## Crystals that contain aluminium: calculated band gap and formation energy

Below are calculated values of the band gap and formation energy for 16 crystals that contain aluminium, obtained with vdW-DF-cx in SIESTA.

```
crystal	structure	band gap (eV)	formation energy (eV/atom)
Al2AsP	R3m	1.327	-0.547
ZnAl4CdO8	F-43m	3.211	-2.700
AlInPCl	R3m	0.488	-0.609
AlAgSeS	I2_12_12_1	1.621	-0.710
AlBiO3	R-3c	2.348	-2.247
CaAl2	P6/mmm	0.000	-0.322
LaAl2BiO6	P4/nbm	2.822	-3.031
ScAlBi2O6	P4/mmm	0.940	-2.385
Al4SiPb	R3m	0.000	0.265
Al2NiRu	P4/mmm	0.000	-0.702
AlGaIn2O6	R3	1.881	-2.125
AlGa2As2P	Cm	1.174	-0.400
ScAlGaInO6	R3	2.996	-2.644
AlAuO2	P4/mmm	0.000	-1.193
Al2CuAgO4	P-6m2	1.165	-2.128
KAl2TlCl8	Cmmm	3.723	-1.825
```

The band gap and the formation energy broadly move in opposite directions: a larger band gap usually comes with a lower formation energy. AlGa2As2P and AlAuO2 run against this tendency. Although the band gap of AlGa2As2P is larger, 1.174 eV as against 0.000 eV, its formation energy (−0.400 eV/atom) is higher than that of AlAuO2 (−1.193 eV/atom). AlGa2As2P and Al2CuAgO4 differ little in band gap, at 1.174 eV and 1.165 eV, but clearly in formation energy, at −0.400 eV/atom and −2.128 eV/atom.